Crystals of space group Cm that contain selenium: volume per atom, effective hole mass and band gap

The table below lists the volume per atom, effective hole mass and band gap of 6 crystals of space group Cm that contain selenium. All values were calculated with PBE in VASP.

| crystal | volume per atom (Å³) | hole mass (mₑ) | band gap (eV) |
|---|---|---|---|
| MnCd5Te4Se2 | 33.17 | 0.16 | 0.45 |
| ZnCd6Te6Se | 34.26 | 0.14 | 0.54 |
| ScInSe3 | 26.33 | 0.44 | 0.56 |
| ZrHf2SiSe8 | 27.54 | 1.47 | 0.65 |
| MgCd5Te5Se | 34.75 | 0.22 | 0.81 |
| Na3Tl2Ag3Se4 | 28.13 | 0.95 | 1.12 |

The effective hole mass and the volume per atom tend to move in opposite directions here: a larger effective hole mass usually comes with a smaller volume per atom. The trend does not hold for ZrHf2SiSe8 and ScInSe3. The effective hole mass is 1.47 mₑ for ZrHf2SiSe8 and 0.44 mₑ for ScInSe3, while the volume per atom is 27.54 Å³ and 26.33 Å³ respectively, so the volume per atom of ZrHf2SiSe8 is larger.